**Band gaps across crystals of space group Pmm2 that contain oxygen**

Calculations with vdW-DF-cx, run in SIESTA 5.4.2, supply the band gaps of the 7 crystals of space group Pmm2 that contain oxygen in the table. All calculations start from structures that PBEsol had already relaxed. The mean atomic mass does not come from the calculations but follows directly from the formula.

```
crystal,mean atomic mass (u),band gap (eV)
SrMgZrHfO6,47.76,2.93
Sr2ZrSnO6,48.12,2.48
KLaZr2O6,45.64,3.19
KLaTi2O6,36.97,1.88
KLaHf2O6,63.10,3.52
BaSrZr2O6,50.34,3.19
Sr2ZrHfO6,54.09,3.47
```

At the top of the range in band gap stands KLaHf2O6 with 3.52 eV. At the bottom stands KLaTi2O6 with 1.88 eV. The table shows a tendency for the band gap to increase along with the mean atomic mass.

One exception involves Sr2ZrSnO6 and KLaZr2O6. Although Sr2ZrSnO6 has the higher mean atomic mass, with 48.12 u against 45.64 u, its band gap of 2.48 eV is smaller than that of KLaZr2O6, 3.19 eV. Replacing one element by the next in its group raises the band gap each time: KLaTi2O6 1.88 eV, KLaZr2O6 3.19 eV, KLaHf2O6 3.52 eV.